### Computed formation energy and volume per atom for crystals that contain cadmium

The formation energy and volume per atom given here for 15 crystals that contain cadmium are results of AM05 calculations run in SIESTA.

```
crystal	structure	formation energy (eV/atom)	volume per atom (Å³)
In2CdTe4	I-4	-0.33	35.0
BaCd2Sb2	P-3m1	-0.54	31.9
CdCu2PbTe4	I-42m	-0.03	31.3
ZnCd3Te3Se	Amm2	-0.34	31.1
Cd3Hg2Se3S2	R3m	-0.45	27.9
Cd3SeS2	Imm2	-0.62	25.8
CdHgS2	Ima2	-0.53	25.0
CaCd2	I4/mmm	-0.26	24.3
CdZnS2	P3m1	-0.64	22.4
MgCd2S3	Immm	-0.83	19.2
RbKCd2F6	Fm-3m	-2.46	17.5
V2MnCdO7	C2	-2.11	13.0
Cd2GeSnO6	R3	-1.36	11.7
ZnCdCu2O4	P4/mmm	-0.74	10.4
ZnAl4CdO8	F-43m	-2.50	10.1
```

The formation energy ranges from -2.50 eV/atom for ZnAl4CdO8 to -0.03 eV/atom for CdCu2PbTe4. The formation energy and the volume per atom tend to rise together across the table. CaCd2 has a higher formation energy than BaCd2Sb2, -0.26 eV/atom against -0.54 eV/atom. Its volume per atom is nevertheless smaller, 24.3 Å³ against 31.9 Å³. Averaged over the 4 crystals that contain oxygen, the formation energy is -1.68 eV/atom. The remaining crystals average -0.64 eV/atom.